### Surface energy and work function of films that contain gallium

LDA calculations performed in VASP provide the surface energy and work function of the 17 films that contain gallium collected here.

```
crystal,crystal structure,film,surface energy (J/m²),work function (eV)
GaSb(110),zinc blende,6.5 Å,0.676,4.88
Ga2SbP(11-20),R3m,6.1 Å,0.716,5.08
GaIn3Te4(100),I-42m,12.3 Å,0.280,4.81
ZnGaNiBi(11-20),P3m1,6.1 Å,0.885,4.72
Mn3Ga(0001),P6_3/mmc,4.0 Å,2.086,5.17
Ga2InAs3(010),Imm2,6.1 Å,0.788,5.18
AlGa2Sb3(11-20),P3m1,6.5 Å,0.692,4.87
LiMg2Ga(110),Heusler,9.2 Å,0.741,4.00
GaInSb2(11-20),R3m,6.6 Å,0.576,4.83
Ga3Ru(100),P4_2/mnm,16.0 Å,2.186,4.47
Nb2GaC(10-10),P6_3/mmc,10.7 Å,3.142,4.31
Ga2GeTe(11-20),R3m,6.2 Å,0.649,4.94
MnCrGa2(110),Heusler,6.2 Å,1.860,4.94
YTi2Ga4(101),I4/mmm,8.3 Å,1.607,4.62
AlGaSbAs(11-20),R3m,6.2 Å,0.760,5.14
GaIr(110),CsCl type,10.8 Å,1.437,5.26
GaBSbAs(11-20),R3m,5.7 Å,0.984,5.18
```

- The work function ranges from 4.00 eV for LiMg2Ga(110) to 5.26 eV for GaIr(110).
- A comparison of the surface energy and work function columns reveals no consistent trend.
- The mean work function is 5.17 eV for the 3 crystals that contain arsenic and 4.78 eV for all other crystals in the table.